Table of calculated formation energy, density and bulk modulus: crystals that contain silver

The table collects the calculated formation energy, density and bulk modulus of 14 crystals that contain silver, obtained with PET-OMat-S as implemented in UPET.

```
crystal              formation energy (eV/atom)  density (g/cm³)  bulk modulus (GPa)
K4NaAgCl6 (Cmmm)                         -1.789            2.362                17.7
LiCdAgSiSe4 (I-4)                        -0.598            4.656                39.3
CaLi2Ag3 (P-3m1)                         -0.239            5.182                36.6
ZnCuAgSnSe4 (P1)                         -0.378            5.466                50.7
CuAgAs2Te2 (Pmn2_1)                      -0.015            5.804                46.9
ScAlCdAg (F-43m)                         -0.219            6.304                73.4
Ag2PSe (R-3m)                             0.209            6.999                90.0
YAg3B (Pm-3m)                             0.106            7.809                97.4
In6CoCu2Ag3 (P2/m)                        0.041            7.901                69.4
GaCuAg (P3m1)                             0.026            8.579                91.1
NiCu2Ag3Sn2 (Pmm2)                        0.042            9.273                90.0
In2NiCu2Ag3 (Amm2)                        0.037            9.342                96.7
AgAuPd2 (C2/m)                           -0.088           13.033               136.5
Ta2Ag (CdI2 type)                         0.382           14.294               159.8
```

In most cases, the density is higher where the bulk modulus is higher. One deviation is seen for YAg3B compared with NiCu2Ag3Sn2: the bulk modulus is higher for YAg3B (97.4 GPa) than for NiCu2Ag3Sn2 (90.0 GPa), whereas the density of YAg3B (7.809 g/cm³) is lower than that of NiCu2Ag3Sn2 (9.273 g/cm³). Values of the bulk modulus range from 17.7 GPa for K4NaAgCl6 to 159.8 GPa for Ta2Ag.